Quantum ESPRESSO calculations at the PBEsol level were carried out for 11 crystals that contain gallium, and the resulting density and volume per atom are tabulated below.

```
crystal,structure,density (g/cm³),volume per atom (Å³)
GaSb,zinc blende,5.587,28.5
GaInSbAs,P3m1,5.586,28.3
GaAl3As4,Cm,4.092,22.8
Ga5Sb2As3,R3m,5.424,25.0
Mg4Ga2O7,P6_3/mmc,3.963,11.2
Al3Ga3As2N4,Amm2,4.651,14.8
Ga2In2As3P,Pmm2,5.262,24.6
YSc2GaN4,Pmm2,5.412,11.7
GaInAsP,I2_12_12_1,5.043,23.9
TiGaP,P-62m,5.495,15.0
La2AlGaS6,P4/mmm,4.675,20.1
```

The volume per atom is mostly larger where the density is higher. An exception is formed by YSc2GaN4 and GaAl3As4: the density of YSc2GaN4 (5.412 g/cm³) is higher than that of GaAl3As4 (4.092 g/cm³), yet its volume per atom (11.7 Å³) is smaller than that of GaAl3As4 (22.8 Å³).

The mean atomic mass, in u, divided by the volume per atom, in Å³, gives the density once the quotient is multiplied by 1.6605. The result is then in g/cm³. When the 3 crystals that contain antimony are taken separately, their mean volume per atom is 27.3 Å³, against 18.0 Å³ for all others.